# Calculated density of states near the Fermi level and maximum atomic spin moment of films that contain nickel

For 7 films that contain nickel, the table gives the density of states near the Fermi level and maximum atomic spin moment as obtained from WC calculations carried out with FLEUR. Before these calculations, the structures were relaxed with a different method, PBE.

\begin{tabular}{lrrrr}
\hline
crystal & crystal structure & film & DOS within 0.2 eV of the Fermi level (states/eV per atom) & max. spin moment of an atom (μB) \\
\hline
FeNi3(111) & Cu3Au type & 10.2 Å & 0.86 & 2.97 \\
FeNi(110) & – & 8 Å, Ni at the surface & 1.00 & 2.57 \\
Fe2NiPt3(001) & P2/m & 19.8 Å & 1.04 & 3.15 \\
NiCu(10-10) & R-3m & 5.8 Å & 1.11 & 0.62 \\
Ni2CuIr(110) & Pmmm & 8.5 Å & 1.53 & 0.43 \\
Ni2Au3(111) & – & 12 Å, Ni at the surface & 1.53 & 0.71 \\
Ni2WMo(001) & – & 11 Å, W at the surface & 1.54 & 0.00 \\
\hline
\end{tabular}

The largest maximum atomic spin moment in the table belongs to Fe2NiPt3(001) (3.15 μB), the smallest to Ni2WMo(001) (0.00 μB). The density of states near the Fermi level and the maximum atomic spin moment run roughly against each other: a higher density of states near the Fermi level usually comes with a smaller maximum atomic spin moment. An exception is found in Fe2NiPt3(001) and FeNi3(111), where the crystal with the higher density of states near the Fermi level, Fe2NiPt3(001) (1.04 states/eV per atom against 0.86 states/eV per atom), has the larger maximum atomic spin moment, 3.15 μB against 2.97 μB. The mean maximum atomic spin moment is 2.90 μB for the 3 crystals that contain iron and 0.44 μB for all other crystals in the table.